The table below gives the change in volume per atom and distance to the site's neighbours of 10 point defects in crystals that contain tellurium. All values were obtained from MACE-MPA-0+D3(BJ) calculations carried out in MACE 0.3.16.

| crystal | crystal structure | defect | change in volume (%) | mean distance to neighbours (Å) |
|---|---|---|---|---|
| ScSbTe2Se | Cm | Pb-doped, cell of 30 atoms | 2.731 | 3.3101 |
| Cd5HgTe4Se2 | P3m1 | I-doped, cell of 36 atoms | 1.875 | 3.1388 |
| W2Te2SeS | P3m1 | 12.5% Sb | 0.679 | 2.7492 |
| Bi2Te2Se | R-3m | 14.3% Sb, −1% biaxial strain in the (0001) plane | -0.211 | 3.1229 |
| Bi3Te2Se | P3m1 | 12.5% S | -0.332 | 2.8121 |
| Al2Ga6TeSe7 | P3m1 | 25% Si | -0.345 | 2.4167 |
| GaHgSbTe | R3m | 6.25% Se | -0.560 | 2.6665 |
| As2Te3 | R-3m | In-doped, cell of 35 atoms | -0.611 | 2.8637 |
| W4Te3Se5 | Cm | 10% P | -1.210 | 2.4010 |
| ScAsTeSe2 | R3m | P-doped, cell of 35 atoms | -1.819 | 2.4289 |

Values of the change in volume per atom range from -1.819 % for P-doped ScAsTeSe2 to 2.731 % for Pb-doped ScSbTe2Se. Broadly speaking, the distance to the site's neighbours follows the change in volume per atom: where one is larger, the other is usually larger. W2Te2SeS with 12.5% Sb and In-doped As2Te3 depart from this pattern: with 0.679 % against -0.611 %, W2Te2SeS with 12.5% Sb has the larger change in volume per atom, yet its distance to the site's neighbours of 2.7492 Å is smaller than the 2.8637 Å found for In-doped As2Te3.